### Crystals of space group Pmn2_1 that contain nitrogen: calculated lattice parameter c, lattice parameter b and minimum direct gap

Calculated values of lattice parameter c, lattice parameter b and minimum direct gap are given below for 6 crystals of space group Pmn2_1 that contain nitrogen. All were obtained with PBEsol in the unnamed code.

| crystal | c (Å) | b (Å) | minimum direct gap (eV) |
|---|---|---|---|
| SiCN2 | 6.1529 | 4.43 | 2.29 |
| ScInN2 | 4.9101 | 6.91 | 1.60 |
| B2PN | 4.7159 | 5.06 | 0.62 |
| InAlN2 | 5.2891 | 5.84 | 1.06 |
| GaInN2 | 4.7226 | 6.75 | 0.30 |
| GaAlN2 | 5.0931 | 5.45 | 2.87 |

The minimum direct gap and the lattice parameter c tend to rise together, with a larger minimum direct gap usually accompanied by a larger lattice parameter c. One departure from this is found for ScInN2 compared with InAlN2. The minimum direct gap is larger for ScInN2 (1.60 eV against 1.06 eV), but the lattice parameter c is smaller (4.9101 Å against 5.2891 Å). For SiCN2, a lattice parameter c of 6.1529 Å is obtained, the largest in the table. The smallest, 4.7159 Å, is obtained for B2PN.